## Calculated work function and net spin moment per atom for films with (010) faces

Calculated values only: work function and net spin moment per atom of 12 films with (010) faces, obtained with SIESTA 5.4.2 at the PBEsol level. Structures used here were first relaxed at the PBE level.

| crystal | crystal structure | film | work function (eV) | net moment per atom (μB) |
|---|---|---|---|---|
| ZrTiCrN3(010) | Imm2 | 8.8 Å | 3.0 | 0.396 |
| Na2CoRuO4(010) | C2/m | 7.6 Å | 3.2 | 0.550 |
| VNi2(010) | Immm | 5.3 Å | 4.1 | 0.330 |
| CrNiTe2(010) | Imm2 | 11.4 Å | 4.4 | 0.835 |
| Fe3CoNi2(010) | C2/m | 3.6 Å | 4.5 | 2.004 |
| CoNiCu(010) | Imm2 | 9.0 Å | 4.5 | 0.800 |
| FeCoB2(010) | Pmc2_1 | 7.9 Å | 4.5 | 0.510 |
| MnFeCo2(010) | Immm | 6.1 Å | 4.6 | 2.398 |
| Fe4Ni(010) | Fmmm | 6.0 Å | 4.6 | 2.335 |
| FeCo(010) | P2_1/m | 8.0 Å | 4.7 | 2.263 |
| TiVO4(010) | Cmmm | 13.2 Å | 5.4 | 0.167 |
| TiV3O8(010) | Immm | 9.7 Å | 5.7 | 0.250 |

The net spin moment per atom ranges from 0.167 μB for TiVO4(010) to 2.398 μB for MnFeCo2(010). Here the net spin moment per atom gives no useful hint about the work function. Mean net spin moment per atom: 1.902 μB for the 5 crystals that contain iron, 0.475 μB for all others.